Computed lattice parameter c and lattice parameter b across crystals of space group Pbcn that contain oxygen

For 8 crystals of space group Pbcn that contain oxygen, the lattice parameter c and lattice parameter b were calculated in UPET at the PET-MAD-S 1.6+D3(BJ) level and are listed below. Mean atomic masses were derived from the formulas, not obtained from the calculations.

```
crystal  mean atomic mass (u)  c (Å)   b (Å)
Al2O3                   20.39   4.92  4.7900
Y2O3                    45.16   5.86  5.7562
TiO2                    26.62   4.88  5.4825
La2O3                   65.16   6.20  6.1691
Ga2O3                   37.49   5.09  4.9834
Sc2O3                   27.58   5.46  5.3088
GeO2                    34.88   4.76  5.3212
CaNb2O6                 35.76   5.21  5.7180
```

The largest lattice parameter b in the table belongs to La2O3 (6.1691 Å), the smallest to Al2O3 (4.7900 Å). By and large, mean atomic mass increases along with lattice parameter b across these crystals. Compare TiO2 with Ga2O3. The lattice parameter b of TiO2 is larger (5.4825 Å against 4.9834 Å), yet its mean atomic mass (26.62 u) is lower than that of Ga2O3 (37.49 u). Along the series Sc2O3 5.3088 Å, Y2O3 5.7562 Å, La2O3 6.1691 Å, one element moves down its group and the lattice parameter b rises at each step.